## Comparison of surface energy and mean nearest-neighbour distance across films with (10-10) faces that contain aluminium

For 14 films with (10-10) faces that contain aluminium, the surface energy and mean nearest-neighbour distance were calculated with MACE-MPA-0 in MACE. The results follow.

```
crystal           crystal structure    film  surface energy (J/m²)  mean nearest-neighbour distance (Å)
AlGaCu2O4(10-10)              P-3m1  12.6 Å                  0.745                                 1.89
AlInCu2O4(10-10)              P-3m1   8.0 Å                  0.521                                 1.90
Cr2AlC(10-10)              P6_3/mmc   4.9 Å                  2.700                                 2.12
TiCrAlC(10-10)                P-3m1  10.3 Å                  2.679                                 2.14
AlP(10-10)                 wurtzite  13.4 Å                  0.781                                 2.34
AlNi(10-10)                    R-3m   5.5 Å                  1.625                                 2.41
Al5GaAs6(10-10)                P31m  12.1 Å                  0.604                                 2.45
AlGaInAs3(10-10)             P6_3mc   7.1 Å                  0.469                                 2.50
Al2Co(10-10)                  P-3m1   9.5 Å                  1.143                                 2.52
Al2Si(10-10)              CdI2 type  12.3 Å                  0.748                                 2.65
MgAlAu2(10-10)             P6_3/mmc  11.5 Å                  1.139                                 2.66
HfAl2(10-10)               P6_3/mmc   9.1 Å                  1.658                                 2.73
Zn2Al7(10-10)                 P-31m  16.9 Å                  0.802                                 2.79
Al(10-10)                       hcp   7.4 Å                  0.762                                 2.82
```

Of all entries, Al(10-10) has the largest mean nearest-neighbour distance, at 2.82 Å. AlGaCu2O4(10-10) has the smallest, at 1.89 Å. Knowing the surface energy of a crystal in this table says little about its mean nearest-neighbour distance. With almost equal surface energies, 0.745 J/m² for AlGaCu2O4(10-10) and 0.748 J/m² for Al2Si(10-10), the two crystals still differ markedly in mean nearest-neighbour distance: 1.89 Å against 2.65 Å.